Below are distance to the site's neighbours and substitution energy for 10 chlorine-doped crystals. All numbers come from r2SCAN calculations run in the unnamed plane-wave code.

```
crystal     crystal structure                             defect  mean distance to neighbours (Å)  substitution energy (eV)
Ta3NbS8                     –  Cl-doped, sheet, cell of 36 atoms                           2.6009                    -0.739
Sn3PbTe4                 Cmmm         Cl-doped, cell of 32 atoms                           3.2287                    -0.179
PbSe                rock salt         Cl-doped, cell of 32 atoms                           3.1850                    -0.135
TiTeS                       –  Cl-doped, sheet, cell of 36 atoms                           2.5851                    -0.105
ZnAg2GeSe4                I-4         Cl-doped, cell of 32 atoms                           2.7054                     0.065
Cu2GeSe3                 Imm2         Cl-doped, cell of 30 atoms                           2.5052                     0.067
ZnGa2S4                   I-4         Cl-doped, cell of 35 atoms                           2.5435                     1.310
RuO2                     Pa-3         Cl-doped, cell of 24 atoms                           2.1669                     2.885
SrSnO3                   Imma         Cl-doped, cell of 40 atoms                           2.4624                     3.815
MgSb2O6              P4_2/mnm         Cl-doped, cell of 36 atoms                           2.3782                     4.488
```

Between Cl-doped RuO2 (2.1669 Å) and Cl-doped Sn3PbTe4 (3.2287 Å) lies the whole spread of distance to the site's neighbours in this table. The distance to the site's neighbours mostly runs against the substitution energy here, with some exceptions. Cl-doped PbSe and Cl-doped Ta3NbS8 go against this: Cl-doped PbSe has the higher substitution energy (-0.135 eV against -0.739 eV), yet its distance to the site's neighbours is larger, 3.1850 Å against 2.6009 Å. The 3 crystals that contain oxygen have a mean distance to the site's neighbours of 2.3358 Å. The others average 2.7648 Å.

Energies below refer to neutral defects and to atoms exchanged with the pure elements.